**Net spin moment per atom and formation energy of crystals that contain tantalum**

The table lists net spin moment per atom and formation energy for 10 crystals that contain tantalum, calculated with PBEsol in GPAW 26.7.0. Mean atomic masses follow from the chemical formulas and are not results of the calculations.

| crystal | structure | net moment per atom (μB) | mean atomic mass (u) | formation energy (eV/atom) |
|---|---|---|---|---|
| TiTaAl8Co2 | Imm2 | 0.060 | 46.9 | −0.2227 |
| Ti2TaRuO8 | Immm | 0.065 | 42.1 | −2.5419 |
| Ta2NbVS8 | Pmmm | 0.076 | 63.5 | −0.9235 |
| Ti2Ta3Sn2C3 | P3m1 | 0.092 | 91.2 | 0.4685 |
| NaLaTaFeO6 | F-43m | 0.100 | 49.5 | −2.4904 |
| Zr3Ta2CrC6 | P3m1 | 0.138 | 63.3 | −0.6717 |
| TaVN2 | P4/mmm | 0.170 | 65.0 | −1.0997 |
| TaCo2Sn | Heusler | 0.363 | 104.4 | −0.1737 |
| Ta7Fe6 | R-3m | 0.511 | 123.2 | −0.2172 |
| TaMnGa2 | Cmmm | 0.646 | 93.8 | −0.1086 |

Of the crystals listed, TaMnGa2 has the largest net spin moment per atom (0.646 μB) and TiTaAl8Co2 the smallest net spin moment per atom (0.060 μB). The mean atomic mass and the net spin moment per atom largely follow each other: a higher mean atomic mass usually comes with a larger net spin moment per atom. An exception: the mean atomic mass of Ta2NbVS8 is higher than that of NaLaTaFeO6 (63.5 u against 49.5 u), whereas its net spin moment per atom is smaller (0.076 μB against 0.100 μB). Likewise, Ti2Ta3Sn2C3 combines a higher mean atomic mass than Zr3Ta2CrC6 (91.2 u versus 63.3 u) with a smaller net spin moment per atom (0.092 μB versus 0.138 μB). Separating the 3 crystals that contain titanium gives a mean net spin moment per atom of 0.072 μB for them and 0.286 μB for the rest.